## A survey of crystals of space group Pm-3n: computed lattice parameter a and Young's modulus

The following table reports calculated values of the lattice parameter a and Young's modulus for 8 crystals of space group Pm-3n, obtained at the r2SCAN level in VASP 6.6.1.

| crystal | a (Å) | Young's modulus (GPa) |
|---|---|---|
| MgO | 5.5674 | 98.84 |
| Fe3As | 4.6234 | 178.80 |
| Nb3Si | 5.1264 | 196.90 |
| Ta3Au | 5.2139 | 210.41 |
| Nb3Sb | 5.2781 | 224.89 |
| Nb3Pt | 5.1681 | 233.56 |
| Ta3Sb | 5.2753 | 241.00 |
| PtW3 | 5.0139 | 296.90 |

Fe3As has the smallest lattice parameter a in the table, 4.6234 Å, whereas that of MgO, 5.5674 Å, is the largest. No consistent connection between the lattice parameter a and the Young's modulus emerges from these data.